# Results for crystals that contain aluminium: Young's modulus, elastic constant C44 and elastic constant C12

The values below were calculated, not measured. They cover Young's modulus, elastic constant C44 and elastic constant C12 for 7 crystals that contain aluminium and were obtained with PET-MAD-S 1.6+D3(BJ) in UPET 0.3.1.

| crystal | Young's modulus (GPa) | C44 (GPa) | C12 (GPa) |
|---|---|---|---|
| Al2BAsP2 (I-4m2) | 150 | 72.7 | 34 |
| YScAlN3 (P3m1) | 317 | 136.8 | 124 |
| Y5AlP6 (P-6m2) | 46 | 24.9 | 83 |
| ScAl2InN4 (R3m) | 372 | 140.1 | 153 |
| Al4SbAs3 (P-43m) | 93 | 48.4 | 47 |
| Al2CS (P3m1) | 163 | 44.8 | 61 |
| AlGa2P3 (P3m1) | 123 | 43.0 | 49 |

The highest elastic constant C44 was found for ScAl2InN4, at 140.1 GPa. The lowest elastic constant C44 was that of Y5AlP6, at 24.9 GPa. Where the elastic constant C44 was higher, the Young's modulus was mostly higher too. The comparison of Al2BAsP2 with Al2CS ran the other way. With 72.7 GPa against 44.8 GPa, Al2BAsP2 had the higher elastic constant C44, yet its Young's modulus of 150 GPa was lower than the 163 GPa of Al2CS. Averaged over the 3 crystals that contain phosphorus, the elastic constant C44 was 46.9 GPa. For the rest it was 92.5 GPa.